**Comparing films that contain germanium by ionisation energy and band gap**

None of the numbers below were measured. The ionisation energy and band gap of these 10 films that contain germanium were calculated with HSE06@PBE in GPAW. The crystal structures were relaxed beforehand with r2SCAN, a different method from the one used for these values.

```
crystal,crystal structure,film,ionisation energy (eV),band gap (eV)
GeSnTeSe(11-20),R3m,10.5 Å,4.87,0.9
Si2Ge3Sn(100),I-4m2,"8.1 Å, H-capped",4.66,1.5
Si3Ge2(001),C2/m,"16.1 Å, H-capped",4.97,1.5
SiGe(110),zinc blende,"15.9 Å, H-capped",4.77,1.5
SiGe2Sn(110),I-42d,"6.3 Å, H-capped",4.99,2.0
SiGe2(100),Imma,"4.0 Å, H-capped",5.33,2.9
GeSnO4(100),P-42_1m,6.9 Å,9.29,3.4
Al4GeO8(001),C2/m,15.1 Å,7.89,3.9
CsGeCl3(11-20),R3m,7.7 Å,6.41,4.1
SiGeO4(001),C2,6.3 Å,9.42,5.0
```

No crystal in the table exceeds the ionisation energy of SiGeO4(001), at 9.42 eV, and none falls below that of Si2Ge3Sn(100), at 4.66 eV. There is a clear tendency here for a higher ionisation energy to come with a larger band gap. Not every crystal fits. GeSnTeSe(11-20) has an ionisation energy of 4.87 eV and Si2Ge3Sn(100) one of 4.66 eV, so the ionisation energy of GeSnTeSe(11-20) is higher. Yet the band gap of GeSnTeSe(11-20) is smaller: 0.9 eV against 1.5 eV. The 3 crystals that contain oxygen have a mean ionisation energy of 8.87 eV, compared with 5.14 eV for the rest.